Sheets that contain oxygen compared by energy above the bulk and band gap

Listed here are 9 sheets that contain oxygen together with their energy above the bulk and band gap, each obtained from an rVV10 calculation in VASP.

| crystal | form | energy above the bulk (J/m²) | band gap (eV) |
|---|---|---|---|
| CuSnO2 | 4 layers | 0.4 | 0.000 |
| FeClO | 3 layers | 0.3 | 0.000 |
| MnCrAl2Cl4O4 | 2 layers | 0.3 | 0.175 |
| V2MoO8 | 2 layers | 0.5 | 0.706 |
| NbBr2O | single layer | 0.3 | 0.855 |
| AuHO2 | 3 layers | 0.5 | 1.043 |
| CrW2MoO12 | single layer | 0.5 | 1.069 |
| PbSeO3 | 2 layers | 1.0 | 3.029 |
| HfW2O8 | 3 layers | 0.6 | 3.640 |

Sorting the table by energy above the bulk shows the band gap changing in the same direction in most cases, if not in all. Not every pair follows it, however. For CuSnO2 the energy above the bulk is 0.4 J/m² and for NbBr2O it is 0.3 J/m², so CuSnO2 has the higher energy above the bulk, but its band gap of 0.000 eV is smaller than the 0.855 eV found for NbBr2O.